The table lists the minimum direct gap, electron affinity and ionisation energy of 8 films that contain chlorine, calculated with HSE06@PBE in GPAW. All calculations use structures previously relaxed with PBEsol.

```json
[
  {"crystal": "Al2Ga2P3Cl3(100)", "crystal structure": "C2", "film": "20.5 Å", "minimum direct gap (eV)": 2.057, "electron affinity (eV)": 4.086, "ionisation energy (eV)": 6.03},
  {"crystal": "Al2Ga2SbP2Cl3(100)", "crystal structure": "–", "film": "10 Å, Sb at the surface", "minimum direct gap (eV)": 2.031, "electron affinity (eV)": 3.441, "ionisation energy (eV)": 5.40},
  {"crystal": "LiAgCl2(110)", "crystal structure": "P4/mmm", "film": "8.0 Å", "minimum direct gap (eV)": 4.824, "electron affinity (eV)": 3.131, "ionisation energy (eV)": 5.99},
  {"crystal": "PbClF(100)", "crystal structure": "P4/nmm", "film": "8.1 Å", "minimum direct gap (eV)": 4.946, "electron affinity (eV)": 2.581, "ionisation energy (eV)": 7.49},
  {"crystal": "CsAgCl2(001)", "crystal structure": "–", "film": "11 Å, Ag at the surface", "minimum direct gap (eV)": 4.304, "electron affinity (eV)": 2.271, "ionisation energy (eV)": 6.58},
  {"crystal": "CsSrCl3(110)", "crystal structure": "Cmcm", "film": "8.3 Å", "minimum direct gap (eV)": 6.107, "electron affinity (eV)": 1.756, "ionisation energy (eV)": 7.86},
  {"crystal": "Na5Br2Cl3(100)", "crystal structure": "C2/m", "film": "4.5 Å", "minimum direct gap (eV)": 5.757, "electron affinity (eV)": 1.658, "ionisation energy (eV)": 7.42},
  {"crystal": "KClO4(001)", "crystal structure": "Pnma", "film": "10.9 Å", "minimum direct gap (eV)": 7.655, "electron affinity (eV)": 1.171, "ionisation energy (eV)": 8.82}
]
```

The minimum direct gap and the ionisation energy mostly rise together across the table. Compare LiAgCl2(110) with Al2Ga2P3Cl3(100): the minimum direct gap is 4.824 eV against 2.057 eV, while the ionisation energy is 5.99 eV against 6.03 eV, so LiAgCl2(110) has the lower ionisation energy despite the larger minimum direct gap. Of all entries, KClO4(001) reaches the largest minimum direct gap (7.655 eV) and Al2Ga2SbP2Cl3(100) the smallest (2.031 eV).